The mean nearest-neighbour distance and Young's modulus of 7 crystals of space group Pm-3m that contain nitrogen were computed in Quantum ESPRESSO 7.5 at the PBEsol level and are listed here.

| crystal | mean nearest-neighbour distance (Å) | Young's modulus (GPa) |
|---|---|---|
| HfNb3CN3 | 2.21 | 435.19 |
| Hf3CuN4 | 2.22 | 387.50 |
| Hf3CdN4 | 2.27 | 378.38 |
| Mg4N | 2.37 | 101.05 |
| Zr4PN3 | 2.38 | 327.83 |
| Sr3BiN | 2.80 | 93.90 |
| Sr3NCl3 | 2.83 | 72.58 |

The Young's modulus ranges from 72.58 GPa for Sr3NCl3 to 435.19 GPa for HfNb3CN3. Where the Young's modulus is higher, the mean nearest-neighbour distance is usually smaller.

Compare Zr4PN3 with Mg4N: the Young's modulus is 327.83 GPa against 101.05 GPa, while the mean nearest-neighbour distance is 2.38 Å against 2.37 Å, so Zr4PN3 has the larger mean nearest-neighbour distance despite the higher Young's modulus. A mean Young's modulus of 400.36 GPa holds for the 3 crystals that contain hafnium. The remaining ones average 148.84 GPa.